Films that contain gold: density of states near the Fermi level, net spin moment per atom, work function and surface energy

Calculations with PBE in VASP give the density of states near the Fermi level, net spin moment per atom, work function and surface energy for the 13 films that contain gold in the table below.

| crystal | crystal structure | film | DOS within 0.2 eV of the Fermi level (states/eV per atom) | net moment per atom (μB) | work function (eV) | surface energy (J/m²) |
|---|---|---|---|---|---|---|
| TiZn2Ni2Au(110) | P4mm | 8.4 Å | 0.687 | 0.02 | 4.5 | 1.3 |
| CuAuPtRu(110) | Pmm2 | 9.0 Å | 1.147 | 0.09 | 5.2 | 1.4 |
| CoAuSe4(010) | P2_1/c | 12.0 Å | 0.567 | 0.09 | 5.1 | 0.3 |
| TiAu3(100) | I4/mmm | 4.3 Å | 0.931 | 0.16 | 4.9 | 1.0 |
| Zn2CoAu(110) | P4/mmm | 6.6 Å | 0.936 | 0.24 | 4.7 | 1.1 |
| NiAu(110) | P4/mmm | 6.3 Å | 1.417 | 0.26 | 5.1 | 1.3 |
| Ni2Au(100) | C2/m | 19.6 Å | 1.496 | 0.37 | 5.1 | 0.9 |
| CrAu4(110) | I4/m | 9.2 Å | 0.484 | 0.80 | 5.0 | 1.0 |
| Fe2CuAuBi2(001) | P-4m2 | 7.6 Å | 1.064 | 0.90 | 3.8 | 0.4 |
| CoAu(110) | P4/mmm | 7.8 Å | 1.414 | 0.93 | 4.9 | 1.3 |
| FeAuSe2(11-20) | R3m | 4.1 Å | 1.100 | 0.98 | 5.3 | 0.1 |
| MnAlAu2(110) | Heusler | 9.0 Å | 0.470 | 1.04 | 4.6 | 1.0 |
| Mn2NiAu(110) | P4/mmm | 4.2 Å | 0.562 | 2.26 | 4.4 | 1.3 |

The net spin moment per atom is largest for Mn2NiAu(110), at 2.26 μB, and smallest for TiZn2Ni2Au(110), at 0.02 μB. We find no clear connection between the work function and the net spin moment per atom of these crystals.